**Calculated maximum atomic spin moment and band gap for sheets that contain chromium**

Here we look at 14 sheets that contain chromium. For each one, the table gives the maximum atomic spin moment and band gap as calculated with HSEsol using VASP. These calculations start from structures that had already been relaxed with PBEsol.

```
crystal	max. spin moment of an atom (μB)	band gap (eV)
NbCrSeS3	2.90	0.00
NbCrSe2S2	2.94	0.00
NbCrSe3S	2.96	0.00
NbCrS4	2.87	0.00
NbCrSe4	3.00	0.00
TaCrTe4	3.13	0.00
CrPCl	2.86	1.67
CrI3	3.16	2.12
Cr2IBr5	3.11	2.76
CrBr3	3.03	3.23
CrBr2Cl	3.00	3.40
Cr2Br3Cl3	2.99	3.49
Cr2BrCl5	2.96	3.74
CrCl3	2.99	4.03
```

The largest maximum atomic spin moment belongs to CrI3, at 3.16 μB. At the other end sits CrPCl, whose maximum atomic spin moment of 2.86 μB is the smallest in the table. A first guess might be that maximum atomic spin moment and band gap go together, but in this table they show no clear relation.